This table holds calculated distance to the site's neighbours, maximum gap near the Fermi level and change in volume per atom for 11 point defects in crystals that contain phosphorus. The method is r2SCAN+D4, the unnamed program.

```
crystal      crystal structure                      defect  mean distance to neighbours (Å)  max. gap near the Fermi level (eV)  change in volume (%)
CdP2                    Pna2_1  Au-doped, cell of 24 atoms                           2.4650                                1.48                  -1.7
AlGaIn2P4                   Pm                    12.5% Si                           2.4938                                1.22                   1.2
P2S7                       P-1  Sb-doped, cell of 36 atoms                           2.4958                                1.13                   1.9
Ga7As3P4                    R3  Zn-doped, cell of 28 atoms                           2.3792                                1.67                  -0.3
Cu3PSe4                 Pmn2_1   S-doped, cell of 32 atoms                           2.2348                                0.44                  -1.1
AlInP2                   P-4m2  Mg-doped, cell of 32 atoms                           2.5099                                1.94                   1.1
Al4SbAs2P                P-42m  Se-doped, cell of 64 atoms                           2.5710                                0.97                   0.3
Al4Ga2As3P3               P3m1  Be-doped, cell of 48 atoms                           2.2470                                1.53                  -1.1
Ga5InP6                     Cm  As-doped, cell of 24 atoms                           2.4592                                1.68                   0.9
Mg2Si2AsP3                  C2                     16.7% S                           2.4859                                1.20                   1.4
ZnCdSi2P4                  I-4  Sb-doped, cell of 40 atoms                           2.6745                                0.63                   2.1
```

As a rule, where the distance to the site's neighbours is larger, the change in volume per atom is larger too. Compare Se-doped Al4SbAs2P with Mg2Si2AsP3 with 16.7% S: distance to the site's neighbours 2.5710 Å against 2.4859 Å, change in volume per atom 0.3 % against 1.4 %. The distance to the site's neighbours of Se-doped Al4SbAs2P is larger, and still its change in volume per atom is smaller. One more counterexample is given by Au-doped CdP2 and Zn-doped Ga7As3P4. The distance to the site's neighbours of Au-doped CdP2, 2.4650 Å, is larger than the 2.3792 Å of Zn-doped Ga7As3P4, yet the change in volume per atom of Au-doped CdP2, -1.7 %, is smaller than the -0.3 % of Zn-doped Ga7As3P4. Similar distance to the site's neighbours does not mean similar change in volume per atom: Au-doped CdP2 and As-doped Ga5InP6 have 2.4650 Å and 2.4592 Å, but -1.7 % and 0.9 %.